The table below covers 12 crystals that contain cadmium. The minimum direct gap and effective electron mass in it were calculated with GLLB-SC, using GPAW 26.7.0. We took the structures as relaxed with PBEsol and then ran the calculations on them. The mean atomic mass is set by the formula alone, and the calculations don't enter into it.

```
crystal      structure  mean atomic mass (u)  minimum direct gap (eV)  electron mass (mₑ)
CdTiO3             R-3                  41.7                    5.292                 1.4
TiCdN2            R-3m                  47.1                    2.363                 1.2
Mg3CdF8           C2/m                  28.1                    9.385                 0.7
ZnCd2F6           Immm                  44.9                    6.391                 0.5
Li2CdSiSe4         I-4                  58.8                    4.296                 0.3
Mg2Cd4SeS5        P3m1                  61.5                    2.198                 0.2
MgCdSeS            R3m                  61.9                    3.226                 0.2
BeCd2HgS4         Pmm2                  70.3                    2.075                 0.2
CdS             P6_3mc                  72.2                    2.395                 0.2
Zn2Cd4SeS5        P3m1                  68.3                    1.755                 0.2
Cd4SeS3             Pm                  78.1                    2.071                 0.2
Zn2Cd4Te5Se       Pmm2                 108.1                    1.407                 0.1
```

There's a tendency here in the other direction. Where the mean atomic mass is higher, the minimum direct gap is usually smaller. Not every crystal fits, though. MgCdSeS has a mean atomic mass of 61.9 u against 47.1 u for TiCdN2, but its minimum direct gap, at 3.226 eV, is larger than the 2.363 eV of TiCdN2.

Going by the trend, CdS has the higher mean atomic mass, 72.2 u against 61.5 u for Mg2Cd4SeS5, so one would expect the usual ordering in minimum direct gap. It does not hold here either, since 2.395 eV for CdS is larger than 2.198 eV for Mg2Cd4SeS5. Among these crystals, Mg3CdF8 has the largest minimum direct gap, 9.385 eV, while Zn2Cd4Te5Se has the smallest, 1.407 eV. Averaged over the 6 crystals that contain sulfur, the minimum direct gap is 2.287 eV, while the others come to 4.856 eV.